Each of the 12 films with (11-20) faces in the table has its surface energy and mean nearest-neighbour distance listed, as calculated with PET-OMat-S in UPET.

```
crystal          crystal structure    film  surface energy (J/m²)  mean nearest-neighbour distance (Å)
AlN(11-20)                P6_3/mmc  16.5 Å                  2.001                               1.9013
Si3C(11-20)                   P3m1   3.4 Å                  0.609                               1.9121
TaB2(11-20)                 P6/mmm   6.2 Å                  2.522                               1.9737
SiGePbC(11-20)                 R3m   5.7 Å                  0.903                               2.0834
ZrHf3N4(11-20)                R-3m   4.8 Å                  2.422                               2.2003
Mn2SeS(11-20)                 P3m1   4.0 Å                  0.348                               2.3973
Fe2TeSe(11-20)                R-3m   5.5 Å                  0.490                               2.4343
CoPd(11-20)                WC type   9.3 Å                  1.690                               2.4974
YInP2(11-20)                  R-3m   4.0 Å                  0.601                               2.5817
MnFeTe2(11-20)               P-3m1   8.3 Å                  0.469                               2.6033
Al2InSb3(11-20)               P3m1   9.0 Å                  0.446                               2.7135
Ba3NaN(11-20)             P6_3/mmc  16.7 Å                  0.104                               3.0291
```

For the surface energy, the two ends of the table are Ba3NaN(11-20) at 0.104 J/m² and TaB2(11-20) at 2.522 J/m². There is a tendency for the surface energy to be lower in crystals whose mean nearest-neighbour distance is larger.

An exception appears with ZrHf3N4(11-20) (mean nearest-neighbour distance 2.2003 Å, surface energy 2.422 J/m²) and Si3C(11-20) (mean nearest-neighbour distance 1.9121 Å, surface energy 0.609 J/m²): the crystal with the larger mean nearest-neighbour distance, ZrHf3N4(11-20), has the higher surface energy. For AlN(11-20) and Si3C(11-20) the mean nearest-neighbour distance is almost the same, 1.9013 Å and 1.9121 Å, but the surface energies differ clearly, at 2.001 J/m² and 0.609 J/m².